The table lists the degree of spin polarisation near the Fermi level, density of states near the Fermi level, maximum atomic spin moment and Fermi velocity of 9 crystals of two elements, all calculated with RPBE in VASP. Structures used here come from earlier relaxations with PBEsol.

| crystal | structure | degree of spin polarisation (%) | DOS within 0.2 eV of the Fermi level (states/eV per atom) | max. spin moment of an atom (μB) | mean Fermi velocity (×10⁵ m/s) |
|---|---|---|---|---|---|
| CoRu | R-3m | 16.5 | 1.3 | 1.1 | 4.2 |
| CrFe2 | P-3m1 | 17.7 | 1.0 | 2.0 | 3.4 |
| MnSe | rock salt | 18.8 | 0.6 | 4.1 | 5.6 |
| FeNi | P4/mmm | 36.7 | 0.6 | 2.6 | 4.7 |
| MnCu3 | Pmmm | 48.1 | 0.5 | 3.4 | 4.8 |
| CoRu | CsCl type | 48.6 | 1.6 | 1.4 | 3.3 |
| CoCu3 | P4/mmm | 56.9 | 0.7 | 1.6 | 3.8 |
| CoCu2 | I4/mmm | 61.0 | 0.8 | 1.6 | 3.6 |
| CoPd | R-3m | 74.8 | 1.1 | 1.9 | 3.6 |

Crystals with a larger maximum atomic spin moment mostly have a lower density of states near the Fermi level. CrFe2 and CoCu3 go against this tendency. CrFe2 has the larger maximum atomic spin moment (2.0 μB against 1.6 μB), yet its density of states near the Fermi level, 1.0 states/eV per atom, is higher than that of CoCu3, 0.7 states/eV per atom. The 5 crystals that contain cobalt have a mean maximum atomic spin moment of 1.5 μB, the others one of 3.0 μB. The maximum atomic spin moment is largest for MnSe at 4.1 μB and smallest for CoRu (R-3m) at 1.1 μB.